Table of substitution energy and change in volume per atom for point defects in crystals that contain tantalum

Each row gives substitution energy and change in volume per atom for one of 13 point defects in crystals that contain tantalum. The numbers were calculated with HSE06, using the unnamed plane-wave code.

| crystal | crystal structure | defect | substitution energy (eV) | change in volume (%) |
|---|---|---|---|---|
| TaNb2SiC4 | P3m1 | N-doped, cell of 32 atoms | -1.75 | -0.514 |
| TaPd3 | I4/mmm | Ti-doped, cell of 36 atoms | -0.60 | -0.239 |
| TiTaAl2 | P4/mmm | Ga-doped, cell of 32 atoms | -0.01 | -0.157 |
| Ta15W | Pm-3m | Nb-doped, cell of 32 atoms | 0.04 | -0.030 |
| TaSn2 | I4/mcm | Al-doped, cell of 24 atoms | 0.06 | 0.472 |
| TaAl4Ir5 | P4/mmm | Nb-doped, cell of 40 atoms | 0.06 | -0.003 |
| Ta2GaC | P6_3/mmc | V-doped, cell of 32 atoms | 0.21 | -0.956 |
| TaMoN | P4/nmm | V-doped, cell of 24 atoms | 0.55 | -1.188 |
| Ta3N5 | Cmcm | Zr-doped, cell of 48 atoms | 1.08 | 0.780 |
| Ta | bcc | Y-doped, cell of 32 atoms | 2.21 | 1.217 |
| TiTa2Si2 | P4/mbm | Sb-doped, cell of 30 atoms | 2.76 | 2.195 |
| TaC | rock salt | Si-doped, cell of 54 atoms | 4.00 | 1.843 |
| TaNO | P2_1/c | Sb-doped, cell of 48 atoms | 9.66 | 4.391 |

Sb-doped TaNO has the highest substitution energy here (9.66 eV). N-doped TaNb2SiC4 has the lowest (-1.75 eV). Crystals with a larger change in volume per atom mostly have a higher substitution energy as well.

The tendency does not hold for Ga-doped TiTaAl2 compared with V-doped TaMoN. Ga-doped TiTaAl2 has the larger change in volume per atom, -0.157 % against -1.188 %. Its substitution energy of -0.01 eV is still lower than the 0.55 eV of V-doped TaMoN. Averaged over the 3 crystals that contain nitrogen, the substitution energy is 3.76 eV. For the rest it is 0.70 eV. The defects are neutral. Their energies are for atoms exchanged with the pure elements.